# Sodium-doped crystals, calculated change in volume per atom, maximum gap near the Fermi level and substitution energy

For 13 sodium-doped crystals, change in volume per atom, maximum gap near the Fermi level and substitution energy were calculated with HSE06 using the unnamed code and are tabulated below.

```
crystal    crystal structure                      defect  change in volume (%)  max. gap near the Fermi level (eV)  substitution energy (eV)
Ta2O5                   C2/c  Na-doped, cell of 28 atoms                 4.633                                2.27                     13.63
TaNO                    C2/m  Na-doped, cell of 48 atoms                 3.666                                2.45                      7.21
Li7TaO6                   R3  Na-doped, cell of 28 atoms                 3.626                                6.08                      1.48
TiO2                I4_1/amd  Na-doped, cell of 54 atoms                 3.309                                2.92                      9.91
GeO2                P4_2/mnm  Na-doped, cell of 48 atoms                 2.842                                2.15                      9.07
Cu2ZnSnS4                I-4  Na-doped, cell of 32 atoms                 2.643                                1.52                     -0.91
LiO                 P6_3/mmc  Na-doped, cell of 72 atoms                 1.700                                4.64                      0.93
MgSe                wurtzite  Na-doped, cell of 36 atoms                 1.476                                3.23                      2.74
LiZrAlPd               F-43m  Na-doped, cell of 32 atoms                 1.210                                1.06                      1.67
InCdAgSe3                 Cm  Na-doped, cell of 36 atoms                 0.265                                0.80                      0.44
SrO2                    Cmcm  Na-doped, cell of 48 atoms                -0.123                                2.95                      4.17
Ag3SO4F                P-43m  Na-doped, cell of 36 atoms                -0.723                                2.73                     -3.33
KNbO3                   Amm2  Na-doped, cell of 30 atoms                -0.812                                3.61                      0.15
```

No clear link between substitution energy and maximum gap near the Fermi level appears in these data. The maximum gap near the Fermi level ranges from 0.80 eV for Na-doped InCdAgSe3 to 6.08 eV for Na-doped Li7TaO6. Mean maximum gap near the Fermi level: 3.31 eV for the 9 crystals that contain oxygen, 1.65 eV for the rest.

Defect energies are for neutral defects, with atoms exchanged with the pure elements.